Density, volume per atom and effective electron mass of crystals of space group Pm from calculation

This table holds calculated values, not measured ones: the density, volume per atom and effective electron mass of 16 crystals of space group Pm, obtained with PBE in VASP 6.6.1. The column for mean atomic mass needs no calculation. It follows from the formula of each crystal.

| crystal | density (g/cm³) | volume per atom (Å³) | electron mass (mₑ) | mean atomic mass (u) |
|---|---|---|---|---|
| Y4Sc2InBN8 | 5.004 | 14.17 | 0.41 | 43 |
| SiGeSnN4 | 4.984 | 13.11 | 0.27 | 39 |
| Al2In4AsP5 | 4.139 | 24.84 | 0.08 | 62 |
| LiAgCO3 | 3.840 | 12.60 | 0.73 | 29 |
| Al3GaB2P6 | 2.822 | 17.56 | 0.40 | 30 |
| ZnCd3TeSeS2 | 5.032 | 27.77 | 0.08 | 84 |
| HfSi2Ge2SnN8 | 5.433 | 13.33 | 0.31 | 44 |
| ScZn2Al2InO8 | 4.919 | 11.39 | 0.31 | 34 |
| HfGe5N8 | 5.768 | 13.44 | 0.25 | 47 |
| HfSiGe3SnN8 | 5.666 | 13.72 | 0.27 | 47 |
| AlGa3In4N8 | 6.148 | 13.63 | 0.08 | 50 |
| V3Bi3N8 | 6.051 | 17.48 | 0.85 | 64 |
| Zn8Te3Se3S2 | 5.038 | 24.86 | 0.10 | 75 |
| Mg5ZnSe5S | 3.310 | 25.66 | 0.20 | 51 |
| BeCd2HgTe4 | 6.035 | 32.50 | 0.06 | 118 |
| Li2H2NCl | 1.710 | 10.58 | 0.42 | 11 |

A larger effective electron mass usually goes with a lower mean atomic mass here. The tendency does not hold for V3Bi3N8 and SiGeSnN4. The effective electron mass of V3Bi3N8 is 0.85 mₑ and that of SiGeSnN4 is 0.27 mₑ, but the mean atomic mass of V3Bi3N8, 64 u, is higher than the 39 u of SiGeSnN4. Of all the crystals here, V3Bi3N8 has the largest effective electron mass (0.85 mₑ), while BeCd2HgTe4 has the smallest (0.06 mₑ).